### Effective hole mass, bulk modulus and transverse speed of sound across crystals of 5 elements

For 9 crystals of 5 elements, the effective hole mass, bulk modulus and transverse speed of sound given below were calculated at the PBEsol level using Quantum ESPRESSO. Calculations of this kind do not establish whether all of these crystals can be made, and some of them exist only on paper.

```
crystal	hole mass (mₑ)	bulk modulus (GPa)	transverse speed of sound (km/s)
Na2GaH4ClO4 (P4/nmm)	4.23	33.07	2.5
ZrSiGeSnO8 (I-4m2)	2.44	196.43	4.0
KZn2BO3F2 (R32)	2.01	22.69	2.1
ZrHfSiGeO8 (I-4)	1.47	238.41	3.8
Ba2SrAl3Si3H3 (R3)	1.20	53.92	3.3
Ba2SrAl3Ge3H3 (R3)	1.09	51.36	3.0
CsKNaAlH6 (F-43m)	0.98	27.08	2.8
Mg2ZnHgTe3S (Pmm2)	0.51	43.37	1.7
ScZnAlSnN4 (Pm)	0.44	156.39	3.5
```

A higher transverse speed of sound is, for the most part, accompanied by a higher bulk modulus. The tendency does not hold for CsKNaAlH6 and Mg2ZnHgTe3S. Although CsKNaAlH6 has a higher transverse speed of sound (2.8 km/s, against 1.7 km/s for Mg2ZnHgTe3S), its bulk modulus of 27.08 GPa is lower than the 43.37 GPa of Mg2ZnHgTe3S. Among the crystals listed, ZrSiGeSnO8 has the highest transverse speed of sound (4.0 km/s) and Mg2ZnHgTe3S the lowest (1.7 km/s). Separating the table into the 3 crystals that contain silicon and the rest gives mean values of transverse speed of sound of 3.7 km/s and 2.6 km/s, respectively.